Crystals of four elements: density, formation energy and minimum direct gap

For 9 crystals of four elements, r2SCAN calculations in GPAW yield the density, formation energy and minimum direct gap shown in the table.

```
crystal,structure,density (g/cm³),formation energy (eV/atom),minimum direct gap (eV)
Cs2ZrZn3F12,R-3m,4.3,-3.112,4.40
Cs2LiBiCl6,Fm-3m,3.9,-1.864,4.35
TaPb2BiO6,Fm-3m,9.7,-1.750,1.18
Mg4Te2SeS,P3m1,3.3,-1.272,2.34
Mg2ZnCdSe4,Cm,4.3,-1.128,2.00
HfTiSn2S8,C2/m,4.4,-1.038,0.52
ZrSnSe2S2,Cm,4.7,-1.027,0.27
BaSrCd4As4,P-3m1,6.0,-0.788,0.62
AlIn3As2P2,C2,4.7,-0.463,1.15
```

The formation energy ranges from -3.112 eV/atom for Cs2ZrZn3F12 up to -0.463 eV/atom for AlIn3As2P2. In general, where the formation energy is higher, the minimum direct gap is smaller. The trend fails for AlIn3As2P2 against HfTiSn2S8: AlIn3As2P2 leads in formation energy (-0.463 eV/atom against -1.038 eV/atom), but its minimum direct gap is larger (1.15 eV against 0.52 eV).